The maximum zone-centre phonon frequency without LO shift, density and minimum optical phonon frequency given here for 10 crystals of space group P3m1 are calculated values (SevenNet-l3i5, SevenNet). The mean atomic mass in the table is determined by the composition alone and is not an output of the calculations.

| crystal | max. phonon at Γ, no LO shift (cm⁻¹) | mean atomic mass (u) | density (g/cm³) | min. optical phonon at Γ (cm⁻¹) |
|---|---|---|---|---|
| HfNi3PtSi | 392 | 96 | 11.77 | −54.63 |
| AuPdSnSb | 150 | 136 | 10.07 | 39.14 |
| In2AuSn | 116 | 136 | 8.70 | 18.90 |
| HfSiSnC | 927 | 84 | 7.24 | 62.11 |
| ZrNbC | 522 | 65 | 6.86 | 152.02 |
| HgZnTe2 | 149 | 130 | 6.53 | 27.33 |
| La3TiO6 | 547 | 56 | 6.23 | −148.88 |
| SiGeSn2 | 299 | 85 | 4.96 | 58.92 |
| Mg4Te3Se | 275 | 70 | 3.57 | 32.36 |
| SrMg2CO | 555 | 33 | 3.41 | 127.06 |

Crystals with a higher mean atomic mass tend to have a higher density, although not without exception. An exception is SiGeSn2: its mean atomic mass is higher than that of ZrNbC (85 u against 65 u), yet its density is lower (4.96 g/cm³ against 6.86 g/cm³).

The lower density of SiGeSn2 relative to ZrNbC despite its heavier atoms is explained by the volume per atom: 28.29 Å³ for SiGeSn2 and 15.83 Å³ for ZrNbC. With 11.77 g/cm³, the density of HfNi3PtSi is the highest in the set. With 3.41 g/cm³, that of SrMg2CO is the lowest.

In this table, a negative frequency represents an imaginary frequency, which shows that the structure is not stable in this configuration.